For 10 point defects in crystals that contain tin the gap between filled and empty levels and outward shift of the neighbours were computed with PBE, using GPAW 26.7.0, and the results are listed below.

```
crystal,crystal structure,defect,gap between filled and empty levels (eV),mean outward shift of neighbours (Å)
Ge2SnTe2Se,P3m1,"Ge-on-Se antisite, cell of 24 atoms",0.000,-0.112
Si3Ge4Sn,Amm2,"Ge vacancy (next to 4 Si), −2% biaxial strain in the (001) plane, cell of 31 atoms",0.000,-0.333
Si3Sn,R3,"Sn vacancy (site 3 of 3), cell of 23 atoms",0.000,-0.599
Si4GeSnN8,Pm,"N vacancy (site 6 of 8), cell of 27 atoms",0.000,-0.070
Si11Sn,Cm,"Sn-on-Si antisite (site 7 of 11), cell of 36 atoms",0.079,0.164
Ge9Sn,Cm,"Ge vacancy (site 6 of 9), cell of 29 atoms",0.000,-0.339
ZrSn3S8,R-3m,"S vacancy (next to 3 Sn), cell of 23 atoms",0.473,0.061
SiGe2SnO8,Cmm2,"O vacancy (next to 2 Ge and 1 Si), cell of 23 atoms",1.436,0.046
Si5Sn3,P-43m,"Sn-on-Si antisite (next to 1 Si and 3 Sn), cell of 32 atoms",0.336,0.165
Si4SnC5,R3m,"Sn-on-Si antisite (site 3 of 4), cell of 30 atoms",1.215,0.205
```

On the whole, the outward shift of the neighbours rises along with the gap between filled and empty levels: where the gap between filled and empty levels is larger, the outward shift of the neighbours is usually larger too. The O vacancy in SiGe2SnO8 goes against this. Its gap between filled and empty levels is larger than that of the Sn-on-Si antisite in Si5Sn3 (1.436 eV against 0.336 eV), yet its outward shift of the neighbours is smaller (0.046 Å against 0.165 Å).